# Crystals of space group Pbam: calculated band gap, density and mean nearest-neighbour distance

All entries in the table below, the band gap, density and mean nearest-neighbour distance of 10 crystals of space group Pbam, are results of calculations with PBEsol performed in VASP. Newcomers should be aware that PBEsol usually gives band gaps that are smaller than measured values.

```
crystal   band gap (eV)  density (g/cm³)  mean nearest-neighbour distance (Å)
Cu2SnO4            0.00             6.66                                 2.02
In4PbI6            1.46             5.89                                 3.25
Cd2PbO4            0.00             8.75                                 2.21
V2O5               1.16             3.10                                 1.70
Mg2SiO4            4.56             3.78                                 1.87
Ca2SnO4            2.85             4.81                                 2.16
Pb3O4              0.90             9.83                                 2.24
Na2CdCl4           3.63             3.08                                 2.66
Al3Pd5             0.00             9.02                                 2.55
Sr2Mn2O5           0.00             5.42                                 2.05
```

With a density of 3.10 g/cm³ for V2O5 and 3.08 g/cm³ for Na2CdCl4, the two crystals are close in this respect, but their band gap values of 1.16 eV and 3.63 eV are clearly apart. The density and the band gap broadly run against each other: where the density is higher, the band gap is usually smaller. A counterexample is provided by Pb3O4 and Cu2SnO4. With a density of 9.83 g/cm³, Pb3O4 lies above Cu2SnO4 at 6.66 g/cm³, but its band gap, at 0.90 eV, is larger than the 0.00 eV found for Cu2SnO4. For Ca2SnO4 and V2O5, the density values are 4.81 g/cm³ and 3.10 g/cm³, respectively, so Ca2SnO4 has the higher density. Its band gap of 2.85 eV is nevertheless larger than the 1.16 eV of V2O5, which again goes against the tendency.